A table of band gap and density for crystals that contain barium

The table below lists the band gap and density of 10 crystals that contain barium, all calculated with r2SCAN in VASP 6.6.1.

| crystal | structure | band gap (eV) | density (g/cm³) |
|---|---|---|---|
| BaIrO3 | cubic perovskite | 0.00 | 9.51 |
| Ba2Bi | I4/mmm | 0.00 | 5.91 |
| BaSc2HfO6 | P4/mmm | 1.89 | 6.47 |
| Ba3SrCa2Mo2O12 | P-4m2 | 2.48 | 5.46 |
| Ba2TiRuO6 | Fm-3m | 0.00 | 6.73 |
| BaYCu2O5 | P4/mmm | 0.00 | 6.48 |
| Ba3BiN | P6_3/mmc | 1.13 | 6.13 |
| Ba2SO | P-3m1 | 2.51 | 5.17 |
| BaPtP | P2_13 | 0.00 | 8.52 |
| BaPdO3 | P6_3/mmc | 1.74 | 6.54 |

The highest density we found belongs to BaIrO3, at 9.51 g/cm³. The lowest belongs to Ba2SO, at 5.17 g/cm³. When we compare the density with the band gap, we see that a higher density usually comes with a smaller band gap. This does not hold for BaPdO3 and Ba2Bi, though: the density of BaPdO3 is higher (6.54 g/cm³ compared with 5.91 g/cm³), yet its band gap is larger than that of Ba2Bi (1.74 eV compared with 0.00 eV).